Crystals that contain cadmium: longitudinal speed of sound, mean nearest-neighbour distance and shear modulus

The longitudinal speed of sound, mean nearest-neighbour distance and shear modulus of 15 crystals that contain cadmium were calculated with PBEsol. The program was Quantum ESPRESSO. The results are in the table.

| crystal | structure | longitudinal speed of sound (km/s) | mean nearest-neighbour distance (Å) | shear modulus (GPa) |
|---|---|---|---|---|
| Cd3BN3 | P4/mmm | 4.8 | 1.8940 | 31.4 |
| Cd2TeS | Cm | 3.5 | 2.6089 | 14.4 |
| GaInCdSe4 | I-4 | 3.3 | 2.4806 | 18.7 |
| CdNi3C | Pm-3m | 5.8 | 2.0612 | 71.5 |
| Cd3TeS2 | P3m1 | 3.7 | 2.5688 | 15.2 |
| MgCdS2 | P3m1 | 4.8 | 2.4692 | 17.0 |
| Ga2CdS4 | spinel | 5.1 | 2.4625 | 27.0 |
| Zn3CdSeS3 | P3m1 | 4.7 | 2.3489 | 26.8 |
| Ti3CdC | Pm-3m | 7.1 | 2.2687 | 109.2 |
| MgZnCdTe3 | P3m1 | 3.5 | 2.7166 | 15.1 |
| MgCdSeS | R3m | 4.3 | 2.5203 | 16.2 |
| Cd4Te2SeS | R3m | 3.5 | 2.6562 | 14.4 |
| BeCdTeSe | Pmm2 | 4.0 | 2.4245 | 24.1 |
| MgCd3Se2S2 | Cmm2 | 4.0 | 2.5161 | 16.1 |
| Mg2ZnCdS4 | C2/m | 5.8 | 2.5724 | 44.2 |

The mean nearest-neighbour distance and the shear modulus mostly move in opposite ways. A crystal with a larger mean nearest-neighbour distance usually has a lower shear modulus. The trend fails for Mg2ZnCdS4 and MgCdS2. Their mean nearest-neighbour distance values are 2.5724 Å and 2.4692 Å. Their shear modulus values are 44.2 GPa and 17.0 GPa. The shear modulus of Mg2ZnCdS4 is higher, although its mean nearest-neighbour distance is larger. Of all the crystals, MgZnCdTe3 has the largest mean nearest-neighbour distance. It is 2.7166 Å. At the other end stands Cd3BN3, with 1.8940 Å.